Table of distance to the site's neighbours and change in volume per atom for point defects in crystals that contain germanium

Calculations with MS2 in VASP 6.6.1 give the distance to the site's neighbours and change in volume per atom listed below for 10 point defects in crystals that contain germanium.

| crystal | crystal structure | defect | mean distance to neighbours (Å) | change in volume (%) |
|---|---|---|---|---|
| Si3Ge2Sn | P3m1 | As-doped, +1% biaxial strain in the (0001) plane, cell of 24 atoms | 2.47 | -0.7 |
| Zr2SiGe | P2_1/m | 25% Nb | 2.76 | -3.2 |
| Si2Ge | P3m1 | As-doped, cell of 36 atoms | 2.45 | 0.1 |
| NiPdGe | P4/nmm | 25% Co | 2.41 | -0.1 |
| SiGe | Pmma | In-doped, cell of 32 atoms | 2.56 | 1.8 |
| Mg2Ge | antifluorite | In-doped, cell of 24 atoms | 2.77 | 1.0 |
| SiGe4 | I-4m2 | Bi-doped, cell of 50 atoms | 2.67 | 1.4 |
| CoGe | P2_13 | Cu-doped, cell of 32 atoms | 2.62 | 0.7 |
| WGe2 | I4/mmm | Mo-doped, cell of 27 atoms | 2.70 | 0.0 |
| Pt2SiGe | Pmma | 25% Ga | 2.55 | -0.6 |

The distance to the site's neighbours and the change in volume per atom show no clear relation in this table. For Zr2SiGe with 25% Nb and In-doped Mg2Ge, the distance to the site's neighbours is nearly equal (2.76 Å and 2.77 Å), while the change in volume per atom differs markedly (-3.2 % and 1.0 %).